## Table of volume per atom, elastic constant C11 and Fermi velocity, crystals of two elements

Calculation setup: rVV10, code VASP 6.6.1. The table gives volume per atom, elastic constant C11 and Fermi velocity for 9 crystals of two elements.

```
crystal   structure  volume per atom (Å³)  C11 (GPa)  mean Fermi velocity (×10⁵ m/s)
InAg3    Cu3Au type                  19.4       89.8                           11.69
TaC       rock salt                  11.5      684.6                            9.30
NiSi2      fluorite                  13.7      166.2                            7.10
ThN       rock salt                  17.8      317.0                            6.92
TiC       rock salt                  10.3      500.2                            5.59
ZrC       rock salt                  13.3      445.4                            5.54
VC        rock salt                   9.2      609.2                            4.44
ZrTe2     CdI2 type                  31.6       69.0                            3.95
La3In    Cu3Au type                  33.4       57.2                            2.75
```

Elastic constant C11 ranges from 57.2 GPa for La3In to 684.6 GPa for TaC. Crystals with a higher elastic constant C11 tend to have a smaller volume per atom, though not without exceptions. TaC and TiC do not fit the tendency. The elastic constant C11 of TaC is higher (684.6 GPa against 500.2 GPa), while its volume per atom is larger (11.5 Å³ against 10.3 Å³).